Isotopically pure lattice thermal conductivity at 300 K and Young's modulus of crystals of two elements

The table lists isotopically pure lattice thermal conductivity at 300 K and Young's modulus for 8 crystals of two elements. All values were calculated with rev-vdW-DF2 in VASP.

| crystal | lattice thermal conductivity at 300 K, single isotopes (W/(m K)) | Young's modulus (GPa) |
|---|---|---|
| HfS2 (CdI2 type) | 12.5 | 66.67 |
| BN (R3m) | 295.8 | 235.52 |
| GaS (R-3m) | 20.2 | 55.31 |
| BN (wurtzite) | 1254.5 | 863.62 |
| ZrS2 (CdI2 type) | 12.3 | 63.53 |
| BN (P6_3/mmc) | 279.1 | 227.79 |
| SnSe2 (CdI2 type) | 4.9 | 45.84 |
| InS (R-3m) | 9.1 | 38.51 |

The Young's modulus ranges from 38.51 GPa for InS to 863.62 GPa for BN (wurtzite). As a tendency, a higher isotopically pure lattice thermal conductivity at 300 K goes with a higher Young's modulus. GaS and HfS2 go against the tendency. The isotopically pure lattice thermal conductivity at 300 K is higher for GaS, at 20.2 W/(m K) against 12.5 W/(m K). Its Young's modulus is still lower, at 55.31 GPa against 66.67 GPa. Averaged over the 3 crystals that contain boron, the Young's modulus is 442.31 GPa. The remaining crystals give 53.97 GPa.